**Calculated ionisation energy and band gap of films that contain silicon**

For 13 films that contain silicon, the ionisation energy and band gap given below were obtained from r2SCAN calculations performed with GPAW. Prior to these calculations, the geometries were relaxed with PBEsol.

```
crystal         crystal structure                              film  ionisation energy (eV)  band gap (eV)
SiO2(0001)                 P3_221                             7.3 Å                    8.84           4.32
TiSiO4(001)                  P2/c                             8.9 Å                    6.21           2.06
SiGe(11-20)              wurtzite                   3.9 Å, H-capped                    5.71           3.29
SiGe2Sn(11-20)               P3m1                   4.1 Å, H-capped                    5.61           2.87
SiC(10-10)                 P6_3mc                  10.7 Å, H-capped                    5.21           2.99
Si2GeC(100)                Pmn2_1                            10.1 Å                    5.07           0.38
Si2Ge5C(11-20)               P3m1                             9.4 Å                    4.96           0.43
SiGe3Sn2(100)                Imm2                   4.2 Å, H-capped                    4.94           1.37
Si4H(111)                       –  13 Å, H-capped, H at the surface                    4.91           1.18
SnGeSiC(11-20)               P3m1                             7.4 Å                    4.73           0.47
Si5C(100)                   I-4m2                   3.6 Å, H-capped                    4.46           1.15
Si3Sn(010)                   Fmm2                  19.2 Å, H-capped                    4.40           0.60
BaAlSiH(11-20)               P3m1                            10.8 Å                    3.82           0.67
```

The ionisation energy tends to be higher where the band gap is larger, although the trend is not strict. An exception is Si5C(100): its band gap (1.15 eV) is larger than that of Si2GeC(100) (0.38 eV), yet its ionisation energy (4.46 eV) is lower than that of Si2GeC(100) (5.07 eV). Of all entries, SiO2(0001) shows the highest ionisation energy, 8.84 eV, and BaAlSiH(11-20) the lowest, 3.82 eV.